# Point defects in crystals that contain gallium: defect formation energy and outward shift of the neighbours

Below are calculated values of the defect formation energy and outward shift of the neighbours for 9 point defects in crystals that contain gallium. The method throughout was PBEsol, run in GPAW.

| crystal | crystal structure | defect | defect formation energy (eV) | mean outward shift of neighbours (Å) |
|---|---|---|---|---|
| Al2Ga | C2/m | Ga vacancy, cell of 35 atoms | 0.496 | -0.072 |
| CaGaGe | P6_3/mmc | Ge vacancy, cell of 35 atoms | 1.593 | -0.317 |
| GaAs | wurtzite | Ga vacancy, cell of 35 atoms | 2.506 | -0.276 |
| GaInAs2 | Pm | Ga vacancy (site 4 of 4), cell of 31 atoms | 3.007 | -0.307 |
| Al5Ga2As7 | C2 | As vacancy (site 2 of 4), cell of 27 atoms | 3.654 | -0.268 |
| Li3GaIn | R3m | In-on-Ga antisite, cell of 35 atoms | -0.020 | 0.039 |
| AlGa2As3 | Imm2 | Ga-on-Al antisite, cell of 30 atoms | 0.232 | 0.005 |
| Ga3Sb2As | P3m1 | Sb vacancy (site 1 of 2), cell of 23 atoms | 2.558 | -0.268 |
| LiGa2Ir | I4/mmm | Ir-on-Li antisite, +1.5% biaxial strain in the (001) plane, cell of 32 atoms | 0.313 | -0.007 |

Of the crystals listed, the As vacancy in Al5Ga2As7 has the highest defect formation energy, at 3.654 eV, whilst the In-on-Ga antisite in Li3GaIn has the lowest, at -0.020 eV. Outward shift of the neighbours and defect formation energy broadly run against each other here: a larger outward shift of the neighbours usually comes with a lower defect formation energy. The As vacancy in Al5Ga2As7 goes against this: its outward shift of the neighbours is larger than that of the Ge vacancy in CaGaGe (-0.268 Å against -0.317 Å), yet its defect formation energy is higher (3.654 eV against 1.593 eV). Mean defect formation energy: 2.391 eV for the 5 crystals that contain arsenic, 0.596 eV for all the others.